### Calculated gap between filled and empty levels, distance to the site's neighbours and change in volume per atom of point defects in crystals that contain oxygen

The gap between filled and empty levels, distance to the site's neighbours and change in volume per atom reported here for 14 point defects in crystals that contain oxygen are calculated values. They were obtained with the unnamed plane-wave code, using r2SCAN.

| crystal | crystal structure | defect | gap between filled and empty levels (eV) | mean distance to neighbours (Å) | change in volume (%) |
|---|---|---|---|---|---|
| Ba4Zr3O10 | I4/mmm | P-doped, cell of 34 atoms | 0.0 | 2.6824 | 4.0 |
| MgAl2O4 | spinel | Se-doped, cell of 56 atoms | 4.6 | 2.3588 | 2.8 |
| SrSiO3 | cubic perovskite | S-doped, cell of 40 atoms | 3.0 | 2.2621 | 8.8 |
| BiFeO3 | R3c | Te-doped, cell of 30 atoms | 0.0 | 2.2597 | 1.6 |
| Ge2N2O | Cmc2_1 | 12.5% P | 3.0 | 2.2434 | 3.7 |
| MgZn2O3 | I-4m2 | Y-doped, −2.4% biaxial strain in the (001) plane, cell of 30 atoms | 0.0 | 2.1323 | 2.8 |
| ScTaO4 | P2/c | 12.5% Hf | 0.0 | 2.0822 | 0.8 |
| MgTa2O6 | P4_2/mnm | Sn-doped, cell of 36 atoms | 0.0 | 2.0532 | 0.8 |
| Al2O3 | R-3c | Ir-doped, cell of 40 atoms | 3.8 | 2.0374 | 2.1 |
| TiO2 | Pnma | 12.5% Sb | 0.0 | 2.0189 | 3.0 |
| SrTiO3 | P4/mmm | N-doped, +1.5% biaxial strain in the (001) plane, cell of 30 atoms | 0.9 | 1.9704 | 0.7 |
| LaAlO3 | R-3c | 12.5% Ni | 0.0 | 1.9415 | 0.6 |
| BaNiO2 | Cmcm | 25% Al | 0.0 | 1.8505 | 0.6 |
| HfO2 | P4_2/nmc | 25% Co | 0.5 | 1.8133 | -1.9 |

The distance to the site's neighbours ranges from 1.8133 Å for HfO2 with 25% Co to 2.6824 Å for P-doped Ba4Zr3O10. In general, a larger distance to the site's neighbours is accompanied by a larger change in volume per atom.

One deviation from the trend is found when Te-doped BiFeO3 is compared with TiO2 with 12.5% Sb: with a larger distance to the site's neighbours (2.2597 Å against 2.0189 Å), Te-doped BiFeO3 nevertheless has a change in volume per atom that is smaller (1.6 % against 3.0 %). The distance to the site's neighbours of S-doped SrSiO3 is 2.2621 Å, close to the 2.2434 Å of Ge2N2O with 12.5% P, whereas the change in volume per atom is 8.8 % for S-doped SrSiO3 and 3.7 % for Ge2N2O with 12.5% P.